# Crystals that contain oxygen: band gaps

Using VASP with PBE+D3(BJ), the band gaps were calculated for 14 crystals that contain oxygen, and the results are collected below. Unlike the other columns, the mean atomic mass is determined by the formula alone.

| crystal | mean atomic mass (u) | band gap (eV) |
|---|---|---|
| Tl2Te2O (P-3m1) | 136 | 0.00 |
| PbO (Pmmn) | 112 | 1.26 |
| SnPb3O4 (Pmm2) | 101 | 0.80 |
| BaO (rock salt) | 77 | 2.04 |
| LaTaNO2 (Imma) | 73 | 0.00 |
| SrO (rock salt) | 52 | 3.27 |
| ZnO (wurtzite) | 41 | 0.76 |
| CoO (wurtzite) | 37 | 0.06 |
| CoO (R3m) | 37 | 0.07 |
| S3O (P6_3/mmc) | 28 | 0.00 |
| Al2O3 (P-3m1) | 20 | 1.33 |
| SiO2 (Ibam) | 20 | 4.81 |
| C3O (Fm-3m) | 13 | 0.00 |
| H18SO8 (P1) | 7 | 3.58 |

Within this set, the mean atomic mass shows no consistent dependence on the band gap. With PBE+D3(BJ), calculated band gaps tend to fall below those obtained by measurement.